## Calculated minimum direct gaps of crystals of space group P3m1 that contain nitrogen

The following table holds results for 8 crystals of space group P3m1 that contain nitrogen, namely their minimum direct gaps. These were computed with PBEsol in Quantum ESPRESSO. The calculations start from structures that were relaxed earlier with PBE. No calculation is involved in the mean atomic mass, which is obtained from the formula.

| crystal | mean atomic mass (u) | minimum direct gap (eV) |
|---|---|---|
| AlB5N6 | 13.8 | 4.4 |
| ScB5N6 | 15.3 | 1.9 |
| Al2GaBN4 | 23.8 | 3.3 |
| ScAlN2 | 25.0 | 3.1 |
| Al2GaN3 | 27.6 | 2.8 |
| AlGa2N3 | 34.7 | 2.1 |
| Al2GaInN4 | 36.8 | 1.1 |
| YGa2N3 | 45.1 | 1.3 |

Across most of the table, the crystals with a higher mean atomic mass are the ones with a smaller minimum direct gap. This does not hold for ScAlN2 and ScB5N6. Although ScAlN2 has the higher mean atomic mass of the two (25.0 u against 15.3 u), its minimum direct gap is larger, at 3.1 eV against 1.9 eV.